The table listed the mean nearest-neighbour distance and surface energy of 16 films with (110) faces, calculated with PBEsol in GPAW 26.7.0.

| crystal | crystal structure | film | mean nearest-neighbour distance (Å) | surface energy (J/m²) |
|---|---|---|---|---|
| ZrRu(110) | CsCl type | 11.4 Å | 2.7342 | 2.33 |
| NbP(110) | I4_1md | 7.0 Å | 2.4478 | 2.52 |
| AlGaCu(110) | half-Heusler | 12.2 Å | 2.4826 | 1.26 |
| NaBr(110) | rock salt | 16.7 Å | 2.9114 | 0.29 |
| Al2CoRu(110) | P4/mmm | 4.1 Å | 2.4369 | 2.57 |
| TaP(110) | I4_1md | 5.9 Å | 2.4565 | 2.61 |
| GeS2(110) | I-42d | 13.8 Å | 2.1948 | 0.60 |
| ZnTe(110) | zinc blende | 8.6 Å | 2.5808 | 0.34 |
| MgNi(110) | CsCl type | 6.4 Å | 2.5404 | 1.42 |
| BeSe(110) | zinc blende | 3.6 Å | 2.1342 | 0.49 |
| AlSb(110) | zinc blende | 10.9 Å | 2.6510 | 0.64 |
| ZnSe(110) | zinc blende | 6.0 Å | 2.3939 | 0.45 |
| SrSe(110) | rock salt | 8.8 Å | 2.9901 | 0.77 |
| GaAs(110) | zinc blende | 10.0 Å | 2.4502 | 0.69 |
| YAuPb(110) | half-Heusler | 9.5 Å | 2.8666 | 1.20 |
| AlAs(110) | zinc blende | 12.1 Å | 2.4453 | 0.81 |

TaP(110) showed the highest surface energy in the table (2.61 J/m²), while the lowest surface energy, 0.29 J/m², was found for NaBr(110). Between the mean nearest-neighbour distance and the surface energy, the table revealed no consistent tendency.